Results for single layers, energy above the bulk, mean nearest-neighbour distance and minimum direct gap

The table lists energy above the bulk, mean nearest-neighbour distance and minimum direct gap for 16 single layers, all calculated with r2SCAN+D3(BJ) in GPAW.

| crystal | energy above the bulk (J/m²) | mean nearest-neighbour distance (Å) | minimum direct gap (eV) |
|---|---|---|---|
| ZnPS3 | 0.30 | 2.1359 | 2.930 |
| GeS2 | 0.29 | 2.2356 | 2.090 |
| BeCl2 | 0.21 | 2.2569 | 6.955 |
| As2S3 | 0.29 | 2.2666 | 2.711 |
| Ga4Se3S | 0.25 | 2.4114 | 2.664 |
| W3MoSeS7 | 0.44 | 2.4122 | 1.837 |
| AlSe | 0.22 | 2.4501 | 3.048 |
| Mo2Se3S | 0.44 | 2.4634 | 1.604 |
| Ga3InSe4 | 0.25 | 2.4759 | 2.385 |
| Ga2In2Se3S | 0.26 | 2.5092 | 2.302 |
| CaMg2Cl6 | 0.18 | 2.5260 | 6.206 |
| SrBiS2F | 0.57 | 2.5466 | 1.089 |
| GaIn5Se6 | 0.26 | 2.5913 | 2.116 |
| HfSe2 | 0.33 | 2.6698 | 1.806 |
| HgI2 | 0.19 | 2.8385 | 2.301 |
| Bi2TeSe2 | 0.32 | 2.9374 | 1.661 |

Crystals with a larger minimum direct gap tend to have a lower energy above the bulk, though not in every case. An exception is ZnPS3 against HgI2. Its minimum direct gap is larger (2.930 eV against 2.301 eV), yet its energy above the bulk is higher (0.30 J/m² against 0.19 J/m²). The 8 crystals that contain sulfur have a mean energy above the bulk of 0.35 J/m², against 0.24 J/m² for the rest. Looking down the energy above the bulk column, the values run from 0.18 J/m² for CaMg2Cl6 to 0.57 J/m² for SrBiS2F.